**Calculated mean nearest-neighbour distance, ionisation energy and band gap for films that contain zinc**

Calculated values of the mean nearest-neighbour distance, ionisation energy and band gap are reported for 17 films that contain zinc. All calculations were performed with VASP 6.6.1 at the PBEsol level.

| crystal | crystal structure | film | mean nearest-neighbour distance (Å) | ionisation energy (eV) | band gap (eV) |
|---|---|---|---|---|---|
| ZnSiO3(100) | C2/m | 5.9 Å | 1.809 | 6.9 | 2.549 |
| TiZnO3(0001) | R-3 | 9.2 Å | 1.888 | 6.5 | 3.137 |
| MgZn2CdS4(010) | Cm | 3.9 Å | 2.287 | 6.3 | 2.977 |
| Zn4SeS3(010) | Cm | 3.8 Å | 2.255 | 6.2 | 3.051 |
| ScZnAlO4(11-20) | R3m | 6.4 Å | 1.883 | 6.1 | 3.151 |
| ZnCdSe2(11-20) | P3m1 | 4.1 Å | 2.421 | 6.0 | 2.402 |
| ZnHgSeS(11-20) | R3m | 4.1 Å | 2.341 | 5.7 | 1.732 |
| ZnCd2Hg2S5(100) | Imm2 | 4.1 Å | 2.393 | 5.7 | 1.641 |
| ZnCdTe2(110) | – | 9 Å, Te at the surface | 2.642 | 5.3 | 1.609 |
| Zn2AsI(11-20) | P3m1 | 8.3 Å | 2.442 | 5.2 | 1.575 |
| Zn4HgTe5(11-20) | R3m | 6.5 Å | 2.608 | 5.2 | 1.440 |
| Zn5TeSeS3(010) | Imm2 | 3.9 Å | 2.300 | 5.1 | 1.812 |
| ZnHg4Te5(11-20) | R3m | 6.8 Å | 2.721 | 5.0 | 0.894 |
| ZnSiSbAs(11-20) | – | 8 Å, As at the surface | 2.398 | 4.9 | 0.282 |
| MgZnO2(11-20) | R-3m | 7.5 Å | 2.037 | 4.7 | 0.905 |
| CaZn2Sb2(11-20) | P-3m1 | 4.4 Å | 2.724 | 4.6 | 1.258 |
| LiZn2AgP2(110) | – | 8 Å, Ag at the surface | 2.424 | 4.4 | 0.396 |

A broad inverse correlation between mean nearest-neighbour distance and band gap is observed, with a larger mean nearest-neighbour distance mostly going together with a smaller band gap. This tendency is not followed by ZnCdSe2(11-20) and MgZnO2(11-20). Although the mean nearest-neighbour distance of ZnCdSe2(11-20) is larger (2.421 Å against 2.037 Å), its band gap of 2.402 eV is larger than the 0.905 eV of MgZnO2(11-20). The upper end of the mean nearest-neighbour distance range is occupied by CaZn2Sb2(11-20) (2.724 Å) and the lower end by ZnSiO3(100) (1.809 Å).